**Computed work function and net spin moment per atom for films with (0001) faces**

Listed below are 16 films with (0001) faces together with their work function and net spin moment per atom. These values were obtained from calculations with r2SCAN performed in VASP. The atomic positions and cell shapes were taken from an earlier relaxation with PBEsol.

```
crystal,crystal structure,film,work function (eV),net moment per atom (μB)
Co2Ni3(0001),–,"10 Å, Co at the surface",5.19,1.157
Ce2SeO2(0001),–,"12 Å, Se at the surface",5.69,0.400
Ni3Cu2(0001),–,"10 Å, Cu at the surface",4.98,0.366
GaCo3(0001),P6_3/mmc,8.1 Å,4.87,1.189
Co(0001),P6_3/mmc,9.9 Å,5.05,1.801
TiCoO3(0001),R-3,13.8 Å,4.58,0.600
Ce2O3(0001),–,"12 Å, O at the surface",2.54,0.400
Tb(0001),hcp,5.6 Å,3.75,6.958
Fe3Ni2(0001),R-3m,12.1 Å,3.64,2.027
Mn3Sn(0001),P6_3/mmc,4.2 Å,4.24,2.688
VSi2(0001),P6_422,12.6 Å,4.16,0.220
Ni(0001),hcp,14.1 Å,5.04,0.705
GaFe3(0001),P6_3/mmc,6.2 Å,4.77,1.915
TaCo3(0001),R-3m,4.1 Å,4.90,0.693
CoNi2(0001),CdI2 type,18.0 Å,4.76,1.084
VAlO3(0001),R-3,9.1 Å,3.52,0.400
```

Of the crystals in the table, Tb(0001) had the largest net spin moment per atom, at 6.958 μB, and VSi2(0001) the smallest, at 0.220 μB. The net spin moment per atom did not follow the work function in any recognizable way among these crystals.